# Fermi velocity, formation energy and lattice parameter c for crystals of space group P4/mmm that contain oxygen

We calculated the Fermi velocity, formation energy and lattice parameter c of 7 crystals of space group P4/mmm that contain oxygen with r2SCAN-L, using VASP, and the results are listed below.

\begin{tabular}{lrrr}
\hline
crystal & mean Fermi velocity (×10⁵ m/s) & formation energy (eV/atom) & c (Å) \\
\hline
SrAgO2 & 7.906 & -1.6569 & 3.37 \\
CaCrO2 & 2.513 & -2.3859 & 3.15 \\
CaMnO2 & 3.352 & -2.4355 & 3.24 \\
CaNiO2 & 2.220 & -2.0499 & 3.20 \\
SrLiO2 & 2.279 & -2.0388 & 3.45 \\
CaCuO2 & 6.514 & -1.9660 & 3.16 \\
SrCuO2 & 6.531 & -1.8978 & 3.45 \\
\hline
\end{tabular}

The Fermi velocity ranges from 2.220 ×10⁵ m/s for CaNiO2 up to 7.906 ×10⁵ m/s for SrAgO2. If you compare pairs of crystals, the one with the higher formation energy mostly also has the higher Fermi velocity. Compare CaNiO2 with CaMnO2: CaNiO2 has a higher formation energy (−2.0499 eV/atom versus −2.4355 eV/atom), and still its Fermi velocity of 2.220 ×10⁵ m/s is lower than the 3.352 ×10⁵ m/s of CaMnO2.